Calculated formation energy, effective electron mass and mean nearest-neighbour distance for crystals of space group Cm

The table below lists the formation energy, effective electron mass and mean nearest-neighbour distance of 18 crystals of space group Cm, calculated with PBE+D3(BJ) in GPAW. The mean atomic mass listed was obtained from the formula of each crystal.

| crystal | formation energy (eV/atom) | electron mass (mₑ) | mean atomic mass (u) | mean nearest-neighbour distance (Å) |
|---|---|---|---|---|
| Ge2AsP | -0.020 | 0.1 | 62.8 | 2.412 |
| Al3SbAsP | -0.333 | 0.3 | 51.4 | 2.431 |
| Ga6Te4SeS | -0.404 | 0.2 | 86.6 | 2.507 |
| In6Te2Se3S | -0.421 | 0.1 | 101.1 | 2.662 |
| Sn3Se4S2 | -0.426 | 0.3 | 81.8 | 2.652 |
| InBi2SbS6 | -0.444 | 0.3 | 84.7 | 2.574 |
| InBiS3 | -0.479 | 0.8 | 84.0 | 2.595 |
| Ga8Te3Se3S2 | -0.485 | 0.1 | 77.6 | 2.471 |
| Ga5In3TeSe7 | -0.487 | 0.1 | 85.8 | 2.519 |
| GaIn3Se4 | -0.494 | 0.1 | 91.3 | 2.586 |
| GaInSe2 | -0.512 | 0.1 | 85.6 | 2.515 |
| Ga6TeSe5 | -0.515 | 0.1 | 78.4 | 2.481 |
| In3Se2S | -0.525 | 0.1 | 89.1 | 2.594 |
| Ga3Se2S | -0.617 | 0.1 | 66.5 | 2.426 |
| MgZn2Si3N6 | -0.653 | 0.3 | 26.9 | 1.782 |
| W4TeS7 | -0.841 | 0.5 | 90.6 | 2.432 |
| AlCuBr2Cl2 | -1.049 | 0.4 | 53.5 | 2.408 |
| Ta2Br5Cl3 | -1.232 | 1.8 | 86.8 | 2.482 |

A higher mean atomic mass mostly went together with a larger mean nearest-neighbour distance. W4TeS7 and Sn3Se4S2 went against this trend. W4TeS7 had the higher mean atomic mass of the two (90.6 u against 81.8 u), yet its mean nearest-neighbour distance was smaller: 2.432 Å against 2.652 Å. The mean nearest-neighbour distance was largest for In6Te2Se3S (2.662 Å) and smallest for MgZn2Si3N6 (1.782 Å).

Whether each of these crystals could be synthesised was outside what the calculations showed. Some had been proposed only on paper.